**Crystals that contain silicon: mean nearest-neighbour distance, density and formation energy**

The data set covers 12 crystals that contain silicon. Their mean nearest-neighbour distance, density and formation energy are computed values, from RPBE calculations run in the unnamed plane-wave code. RPBE usually gives volumes slightly larger than measured, and so densities slightly too low.

\begin{tabular}{lrrrr}
\hline
crystal & structure & mean nearest-neighbour distance (Å) & density (g/cm³) & formation energy (eV/atom) \\
\hline
TiSi2 & fluorite & 2.60 & 3.207 & 0.170 \\
Ir4SiGe & P-6m2 & 2.54 & 16.590 & -0.128 \\
Ta3Co3SiGe2 & P-6 & 2.46 & 11.592 & -0.394 \\
Ti3Co3SiGe2 & P-6 & 2.44 & 6.590 & -0.616 \\
Ni3RuSi8 & Pm-3m & 2.38 & 4.940 & -0.340 \\
NiRu3Si8 & Pm-3m & 2.37 & 5.428 & -0.278 \\
NiSi2 & fluorite & 2.37 & 4.642 & -0.313 \\
Co4SiGe & P-6m2 & 2.34 & 8.188 & -0.164 \\
CoSi2 & fluorite & 2.33 & 4.883 & -0.416 \\
SnSiO4 & Cmmm & 1.87 & 5.600 & -1.759 \\
WSiO4 & Cmmm & 1.84 & 7.828 & -1.940 \\
SiGeO4 & Cmmm & 1.84 & 5.027 & -1.845 \\
\hline
\end{tabular}

Crystals with a higher formation energy generally also have a larger mean nearest-neighbour distance, although the pattern is not without exceptions. The trend does not hold for Co4SiGe and Ta3Co3SiGe2. Although Co4SiGe has the higher formation energy of the two (-0.164 eV/atom versus -0.394 eV/atom), its mean nearest-neighbour distance of 2.34 Å is smaller than that of Ta3Co3SiGe2 (2.46 Å).